Here we collect calculated values of the minimum direct gap, electron affinity and ionisation energy for 9 films with (111) faces. Every value comes from PBEsol calculations run in GPAW. Structural relaxation was carried out earlier with PBE and not repeated for these calculations.

\begin{tabular}{lrrrrr}
\hline
crystal & crystal structure & film & minimum direct gap (eV) & electron affinity (eV) & ionisation energy (eV) \\
\hline
BaF2(111) & fluorite & 18.0 Å & 6.180 & 1.117 & 7.27 \\
CdF2(111) & fluorite & 15.9 Å & 3.160 & 5.386 & 8.22 \\
CaF2(111) & – & 13 Å, F at the surface & 6.864 & 1.433 & 8.07 \\
Ca2BrF3(111) & – & 13 Å, Br at the surface & 4.161 & 3.367 & 7.53 \\
Cs2PbCl6(111) & Fm-3m & 18.8 Å & 1.469 & 5.480 & 6.95 \\
Rb2SnBr6(111) & Fm-3m & 19.1 Å & 1.347 & 4.920 & 6.27 \\
Cu2O(111) & Pn-3m & 10.0 Å & 0.509 & 4.014 & 4.52 \\
Si(111) & diamond & 15.8 Å, H-capped & 1.605 & 3.709 & 4.59 \\
TeS3(111) & Im-3m & 9.6 Å & 0.351 & 5.236 & 5.40 \\
\hline
\end{tabular}

- The electron affinity and the minimum direct gap tend to move in opposite directions: a larger electron affinity mostly goes with a smaller minimum direct gap.
- One case running against this is CdF2(111), whose electron affinity (5.386 eV) exceeds that of Cu2O(111) (4.014 eV) while its minimum direct gap (3.160 eV) is larger than that of Cu2O(111) (0.509 eV).
- The 4 crystals that contain fluorine have a mean electron affinity of 2.826 eV, the others a mean of 4.672 eV.